### Computed distance to the site's neighbours and change in volume per atom for nickel-doped crystals

The table lists distance to the site's neighbours and change in volume per atom for 16 nickel-doped crystals, calculated with CHGNet 0.3.0 in the chgnet package.

| crystal | crystal structure | defect | mean distance to neighbours (Å) | change in volume (%) |
|---|---|---|---|---|
| Ir4SiGe3 | R3 | Ni-doped, cell of 32 atoms | 2.7830 | 2.4 |
| MgZnO2 | Pmn2_1 | Ni-doped, cell of 32 atoms | 2.0156 | 0.1 |
| ZnO | zinc blende | Ni-doped, cell of 54 atoms | 2.0170 | 0.0 |
| LiCrRu2 | Heusler | Ni-doped, cell of 32 atoms | 2.5236 | −0.6 |
| BaSrTi2O6 | R3m | Ni-doped, cell of 40 atoms | 2.0669 | 0.2 |
| Li2NbSbO6 | R3 | Ni-doped, cell of 40 atoms | 2.1165 | 0.6 |
| LaFe2BiO6 | R3 | Ni-doped, cell of 30 atoms | 2.0709 | −0.8 |
| Sr2TiMnO6 | Fm-3m | Ni-doped, cell of 40 atoms | 2.0032 | 0.7 |
| BaTiO3 | Amm2 | Ni-doped, cell of 40 atoms | 2.1365 | −0.2 |
| AlPt | P2_13 | Ni-doped, cell of 64 atoms | 2.5742 | −0.5 |
| Cu2ZnSnS4 | I-4 | Ni-doped, cell of 40 atoms | 2.2202 | −2.4 |
| Mg2CoO4 | spinel | Ni-doped, cell of 28 atoms | 1.8717 | 0.3 |
| Fe3O4 | Fd-3m | Ni-doped, cell of 28 atoms | 2.0106 | 1.2 |
| BaFe2S4 | P6_322 | Ni-doped, cell of 28 atoms | 2.1726 | −4.2 |
| Hf2CoCuGe2 | R3m | Ni-doped, cell of 24 atoms | 2.5471 | 0.1 |
| Al2CuSiN4 | P-6m2 | Ni-doped, cell of 32 atoms | 1.7948 | −0.6 |

The table gives no clear connection between change in volume per atom and distance to the site's neighbours.